We calculated band gap and volume per atom for 10 crystals of space group P3m1 that contain sulfur with vdW-DF-C09, running SIESTA 5.4.2. The values follow. The mean atomic masses are fixed by the formulas and were not calculated.

```
crystal     mean atomic mass (u)  band gap (eV)  volume per atom (Å³)
ReSeS                      99.08            0.0                18.250
ReMoSe2S2                  84.04            0.0                18.485
Re2TeS3                    99.37            0.0                18.664
Hf3PtSe5S3                101.80            0.3                22.723
PtSnSeS3                   81.49            0.4                21.171
W2TeS3                     98.58            0.4                19.069
Mo2Se3S                    76.81            0.7                19.395
W2TeSe2S                  114.21            0.7                20.759
CaZnCdS3                   52.34            1.6                24.828
MgZn2SeS2                  49.69            1.8                21.991
```

As a rule, though not in every case, the crystals with a larger band gap also have a larger volume per atom. The tendency fails for Mo2Se3S and Hf3PtSe5S3: band gap 0.7 eV against 0.3 eV, volume per atom 19.395 Å³ against 22.723 Å³. The crystal with the larger band gap, Mo2Se3S, has the smaller volume per atom. The largest volume per atom is that of CaZnCdS3, at 24.828 Å³, and the smallest is that of ReSeS, at 18.250 Å³. Split by whether they contain rhenium, the crystals give mean volumes per atom of 18.466 Å³ for the 3 that do and 21.419 Å³ for the others.